### Table of band gap, effective electron mass and effective hole mass for crystals that contain lithium

The table lists band gap, effective electron mass and effective hole mass for 8 crystals that contain lithium, calculated at the mBJ level with VASP. The crystal structures were relaxed beforehand with r2SCAN. Mean atomic masses are taken from the formulas, not from the calculations.

```
crystal,structure,mean atomic mass (u),band gap (eV),electron mass (mₑ),hole mass (mₑ)
LiAg7O4,R-3m,69,0.9,0.83,0.73
LiAuTe4,P2/c,119,0.5,0.23,0.47
LiAl3As2Se2,P-4m2,49,2.7,0.41,0.58
Li2AlInTe4,I-4,83,2.4,0.62,0.58
NaLiB2C2,P-6m2,13,2.0,0.42,1.48
Li2BiSbO4,Pmma,51,0.9,0.32,0.58
Li2CdSnS4,Pmn2_1,47,3.2,0.42,0.92
LiBC,P6_3/mmc,10,1.7,0.25,0.93
```

As a rule, though not strictly, the effective hole mass falls as the mean atomic mass rises in this table. LiAg7O4 and LiAl3As2Se2 go against this tendency: LiAg7O4 has the higher mean atomic mass (69 u against 49 u), yet its effective hole mass is larger (0.73 mₑ against 0.58 mₑ). The effective hole mass of NaLiB2C2, 1.48 mₑ, is the largest effective hole mass listed, while that of LiAuTe4, 0.47 mₑ, is the smallest effective hole mass.